# Crystals of space group Pmn2_1 that contain silicon compared by formation energy and lattice parameter a

The table lists the formation energy and lattice parameter a of 10 crystals of space group Pmn2_1 that contain silicon, all calculated with PBEsol in CP2K.

| crystal | formation energy (eV/atom) | a (Å) |
|---|---|---|
| LaTiSi2 | -0.63 | 3.7605 |
| PtIrSiGe | -0.55 | 3.6289 |
| TiCo2MoSi2 | -0.70 | 3.5697 |
| Pd2SiGe | -0.53 | 3.4957 |
| NiIrSi2 | -0.64 | 3.4625 |
| NiPdSi2 | -0.54 | 3.4114 |
| NiRuSi2 | -0.62 | 3.0318 |
| Ru2SiGe | -0.37 | 2.9891 |
| TiSiO4 | -2.89 | 2.8226 |
| SiGeO4 | -2.17 | 2.8090 |

Among these crystals, SiGeO4 has the smallest lattice parameter a, 2.8090 Å, and LaTiSi2 the largest, 3.7605 Å. Knowing the formation energy of one of these crystals tells us little about its lattice parameter a.